# Worked example: band gap and ionisation energy of films that contain magnesium

In this exercise we work with 7 films that contain magnesium, whose band gap and ionisation energy were computed at the r2SCAN level in VASP 6.6.1. Structural relaxation was not part of these runs: it had been done before with PBE.

```
crystal         crystal structure    film  band gap (eV)  ionisation energy (eV)
MgS(001)                rock salt  10.4 Å          3.539                     5.9
MgTiN2(001)                  Pnma   7.1 Å          1.885                     4.5
Sr2MgWO6(100)                I4/m  11.3 Å          2.317                     5.6
MgCdS2(11-20)                P3m1   8.2 Å          2.933                     6.6
Mg4ZnS5(100)                 C2/m  15.9 Å          1.691                     5.2
BaMg2P2(11-20)              P-3m1  13.2 Å          1.738                     4.2
MgTiO3(001)                  C2/m  17.8 Å          2.527                     8.4
```

The band gap ranges from 1.691 eV for Mg4ZnS5(100) up to 3.539 eV for MgS(001). Next, set band gap against ionisation energy. On the whole, the crystals with a larger band gap are those with a higher ionisation energy.

Compare MgS(001) with MgTiO3(001). With 3.539 eV against 2.527 eV, MgS(001) has the larger band gap, and still its ionisation energy is lower: 5.9 eV against 8.4 eV. Averaged over the 3 crystals that contain sulfur, the band gap comes to 2.721 eV, compared with 2.117 eV for the rest.